Calculated distance to the site's neighbours and change in volume per atom for magnesium-doped crystals that contain silicon

The table below lists the distance to the site's neighbours and change in volume per atom of 18 magnesium-doped crystals that contain silicon, all calculated with PET-OMat-S in UPET 0.3.1.

| crystal | crystal structure | defect | mean distance to neighbours (Å) | change in volume (%) |
|---|---|---|---|---|
| TiSi2 | Fddd | Mg-doped, cell of 36 atoms | 2.772 | 1.3 |
| HfTiSi4 | F222 | Mg-doped, cell of 36 atoms | 2.849 | 1.2 |
| MnFe2Si | Heusler | Mg-doped, cell of 32 atoms | 2.476 | 0.0 |
| Si3Sn | R3m | Mg-doped, cell of 32 atoms | 2.627 | 1.9 |
| Al2SiO5 | P-1 | Mg-doped, cell of 32 atoms | 2.052 | 2.5 |
| Si6GeSn5 | P3m1 | Mg-doped, cell of 36 atoms | 2.652 | 0.0 |
| Si4Sn | R-3m | Mg-doped, cell of 30 atoms | 2.654 | 1.9 |
| ScInSi2O7 | C2 | Mg-doped, cell of 44 atoms | 2.169 | −0.7 |
| SiGe2C | P3m1 | Mg-doped, cell of 36 atoms | 2.048 | −0.3 |
| HfTiSi3Ge | Cm | Mg-doped, cell of 24 atoms | 2.772 | 1.9 |
| BaSi2 | Pnma | Mg-doped, cell of 24 atoms | 2.702 | 0.8 |
| Si4Ge2C | Cm | Mg-doped, cell of 28 atoms | 2.142 | 1.6 |
| Si2Sn | P3m1 | Mg-doped, cell of 48 atoms | 2.630 | 1.3 |
| Si5Ge | Imm2 | Mg-doped, cell of 30 atoms | 2.572 | 1.9 |
| Si15Ge | P3m1 | Mg-doped, cell of 48 atoms | 2.583 | 1.3 |
| SiSn | P3m1 | Mg-doped, cell of 36 atoms | 2.672 | 0.0 |
| Si11Ge | Cm | Mg-doped, cell of 36 atoms | 2.563 | 1.8 |
| Si | Cmcm | Mg-doped, cell of 60 atoms | 2.549 | 1.3 |

Comparing the distance to the site's neighbours with the change in volume per atom row by row, no consistent pattern shows up. The distance to the site's neighbours spans from 2.048 Å for Mg-doped SiGe2C up to 2.849 Å for Mg-doped HfTiSi4.